**Band gap, ionisation energy, surface energy and mean nearest-neighbour distance of films that contain magnesium**

This update covers 6 films that contain magnesium, with the band gap, ionisation energy, surface energy and mean nearest-neighbour distance of each calculated with AM05 in SIESTA 5.4.2.

```
crystal	crystal structure	film	band gap (eV)	ionisation energy (eV)	surface energy (J/m²)	mean nearest-neighbour distance (Å)
MgF2(110)	rutile	16.4 Å	5.7	8.5	0.68	1.9910
MgS(001)	rock salt	7.8 Å	2.7	5.4	0.52	2.5586
SrMgTeSe(11-20)	R3m	8.7 Å	1.9	4.4	0.51	2.7591
MgTe(10-10)	NiAs type	14.7 Å	1.3	5.6	0.51	2.9434
MgZnSe2(10-10)	P6_3mc	3.6 Å	2.7	5.9	0.35	2.4414
MgCd2HgSe4(010)	Cm	6.4 Å	1.7	5.7	0.34	2.6057
```

As a rough rule here, the larger the band gap, the smaller the mean nearest-neighbour distance. SrMgTeSe(11-20) and MgCd2HgSe4(010) go against this. The band gap of SrMgTeSe(11-20) is larger (1.9 eV versus 1.7 eV), but its mean nearest-neighbour distance, 2.7591 Å, is larger than the 2.6057 Å of MgCd2HgSe4(010). Of the crystals in the table, MgTe(10-10) has the largest mean nearest-neighbour distance, at 2.9434 Å, and MgF2(110) the smallest, at 1.9910 Å.